### Crystals of three elements: calculated refractive index and band gap

Using LDA as implemented in Quantum ESPRESSO, we computed the refractive index and band gap of 16 crystals of three elements. The table below summarizes these values. Before these calculations, the structures had been relaxed with r2SCAN. No calculation is needed for the mean atomic mass, which follows from the formula of each crystal.

| crystal | long-wavelength refractive index | mean atomic mass (u) | band gap (eV) |
|---|---|---|---|
| Li2HfF6 (P-31m) | 1.526 | 34.04 | 7.6 |
| Li2ClF (P4/mmm) | 1.617 | 17.08 | 6.2 |
| AlPO4 (I-4) | 1.472 | 20.33 | 5.7 |
| KTaO3 (R-3) | 1.890 | 53.61 | 4.6 |
| ZrHfO4 (P-4m2) | 2.298 | 55.62 | 4.2 |
| BaZrO3 (cubic perovskite) | 2.219 | 55.31 | 3.1 |
| Ba2SrO3 (Cmcm) | 2.111 | 68.38 | 2.5 |
| KNbO3 (R3m) | 2.309 | 36.00 | 2.3 |
| KTaO3 (cubic perovskite) | 2.350 | 53.61 | 2.1 |
| AlCuO2 (P6_3/mmc) | 2.389 | 30.63 | 2.0 |
| Sr2TiO4 (I4/mmm) | 2.244 | 41.01 | 2.0 |
| BaTiO3 (P4mm) | 2.463 | 46.64 | 1.8 |
| PbTiO3 (P4mm) | 2.562 | 60.61 | 1.8 |
| CsNbO3 (P4mm) | 2.066 | 54.76 | 1.6 |
| KNbO3 (P4mm) | 2.374 | 36.00 | 1.5 |
| SnPbO3 (R3m) | 2.408 | 74.78 | 1.1 |

Crystals with a larger band gap tend to have a lower refractive index. The trend does not hold for KNbO3 (R3m) and CsNbO3. Although the band gap of KNbO3 (R3m), 2.3 eV, is larger than that of CsNbO3, 1.6 eV, its refractive index is higher, at 2.309 against 2.066. BaTiO3 and KNbO3 (P4mm) likewise do not follow the pattern: with a band gap of 1.8 eV, BaTiO3 lies above KNbO3 (P4mm) at 1.5 eV, but the refractive index of BaTiO3, 2.463, is higher than the 2.374 found for KNbO3 (P4mm). The values of the refractive index span from 1.472, found for AlPO4, to 2.562, found for PbTiO3.